### Results for crystals that contain aluminium: electron–phonon coupling constant, density and basal-plane phonon-limited resistivity at 300 K

For this table we calculated the electron–phonon coupling constant, density and basal-plane phonon-limited resistivity at 300 K of 11 crystals that contain aluminium, using PBEsol as implemented in the unnamed code.

| crystal | structure | electron–phonon coupling λ | density (g/cm³) | basal-plane phonon-limited resistivity at 300 K (μΩ cm) |
|---|---|---|---|---|
| AlB2 | P6/mmm | 0.430 | 3.18 | 4 |
| TiAl5Co | P4/mmm | 0.220 | 3.83 | 11 |
| Ti3AlC2 | P6_3/mmc | 0.186 | 4.33 | 12 |
| Ti2AlN | R3m | 0.258 | 4.41 | 15 |
| AlInP2 | R-3m | 1.116 | 4.67 | 54 |
| TiTaAl6 | P4/mmm | 0.113 | 5.21 | 15 |
| Al2Pd | P-62m | 0.634 | 5.94 | 22 |
| Zr3Al3Ag2Pd | P-62m | 0.269 | 6.96 | 96 |
| Al3NiRu2 | P4/mmm | 0.269 | 7.42 | 10 |
| VAl2Mo5 | P-4m2 | 0.258 | 8.29 | 26 |
| Ta2AlC | R3m | 0.307 | 11.79 | 9 |

Of all entries, AlB2 has the lowest density and Ta2AlC the highest, at 3.18 g/cm³ and 11.79 g/cm³ respectively. If you compare density with basal-plane phonon-limited resistivity at 300 K row by row, no consistent trend shows up. Averaged over the 4 crystals that contain titanium, the density is 4.45 g/cm³. For the remaining crystals it is 6.89 g/cm³.